This table contains 6 crystals of space group C2/m that contain boron. Their band gaps were computed with r2SCAN in the unnamed code. The geometries were taken from an earlier relaxation with PBEsol. The mean atomic mass follows from the composition and is therefore not a calculated result.

```
crystal    mean atomic mass (u)  band gap (eV)
AlCdIr4B4                    95           0.00
Sc3Al2BN6                    24           0.49
ZnAlIr4B4                    90           0.00
B2SbN3                       31           0.60
InB2N3                       30           0.42
AlInIr4B4                    95           0.00
```

The mean band gap is 0.00 eV among the 3 crystals that contain iridium and 0.50 eV among the others. As a rule, crystals whose mean atomic mass is higher have a smaller band gap. The tendency is not followed by B2SbN3 and Sc3Al2BN6. Although the mean atomic mass of B2SbN3 is higher (31 u against 24 u), its band gap is larger than that of Sc3Al2BN6 (0.60 eV against 0.49 eV).